Calculated degree of spin polarisation near the Fermi level, density of states near the Fermi level and maximum atomic spin moment of crystals that contain iron

Listed below are 11 crystals that contain iron together with their degree of spin polarisation near the Fermi level, density of states near the Fermi level and maximum atomic spin moment, as calculated with TPSS in Quantum ESPRESSO 7.5. These calculations start from structures previously relaxed with PBEsol. The mean atomic mass is not a result of the calculations. It follows directly from the chemical formula.

```
crystal   structure  mean atomic mass (u)  degree of spin polarisation (%)  DOS within 0.2 eV of the Fermi level (states/eV per atom)  max. spin moment of an atom (μB)
FePt         P4/mmm                 125.5                             42.4                                                        0.6                               3.1
FeCoNiPt       Pmmm                  92.1                             41.2                                                        0.6                               3.0
Fe3PtB2        Fmm2                  64.0                             30.6                                                        0.5                               2.3
FeCo         P2_1/m                  57.4                             61.2                                                        0.7                               2.7
FeSi      rock salt                  42.0                             56.4                                                        1.4                               1.7
FeSi       P6_3/mmc                  42.0                             53.0                                                        0.9                               1.7
FeNiB          Ima2                  41.8                             43.2                                                        0.6                               2.1
Fe3NiB2        Fmm2                  41.3                             17.6                                                        0.5                               2.2
FeCoB2       Pmc2_1                  34.1                             58.7                                                        0.4                               1.2
FeNiB2         Amm2                  34.0                             19.4                                                        0.3                               1.2
Fe2O3          R-3c                  31.9                             99.6                                                        0.5                               0.9
```

Of the crystals in the table, FePt has the largest maximum atomic spin moment, at 3.1 μB, and Fe2O3 the smallest, at 0.9 μB. The mean atomic mass and the maximum atomic spin moment broadly go together: where the mean atomic mass is higher, the maximum atomic spin moment is usually larger as well. A counterexample is provided by FeSi (rock salt) and Fe3NiB2. With a mean atomic mass of 42.0 u, FeSi (rock salt) lies above Fe3NiB2 at 41.3 u, but its maximum atomic spin moment, at 1.7 μB, is smaller than the 2.2 μB found for Fe3NiB2.